Results for crystals of three elements: Fermi velocity and mean nearest-neighbour distance

In the table that follows, 9 crystals of three elements are listed together with their Fermi velocity and mean nearest-neighbour distance. These values were not measured but calculated, with r2SCAN in GPAW 26.7.0.

```
crystal	mean Fermi velocity (×10⁵ m/s)	mean nearest-neighbour distance (Å)
MgAlAg2 (Heusler)	13.73	2.7990
CdCuSb (half-Heusler)	8.36	2.7319
NaTaAs2 (R-3m)	5.64	2.7140
HfTaSi2 (P4/mmm)	5.38	2.6136
CoRu2W (P4/mmm)	4.09	2.6522
Mn2CoPt (P4/mmm)	3.91	2.5549
TiAlRu2 (Heusler)	3.42	2.6257
Ti2AlCu (Cmmm)	3.20	2.7012
CuClF (half-Heusler)	0.84	2.4063
```

The mean nearest-neighbour distance ranged from 2.4063 Å for CuClF to 2.7990 Å for MgAlAg2. As a tendency, the mean nearest-neighbour distance increased along with the Fermi velocity across the table. This did not hold for HfTaSi2 and Ti2AlCu. The Fermi velocity of HfTaSi2 was higher (5.38 ×10⁵ m/s against 3.20 ×10⁵ m/s), while its mean nearest-neighbour distance was smaller (2.6136 Å against 2.7012 Å).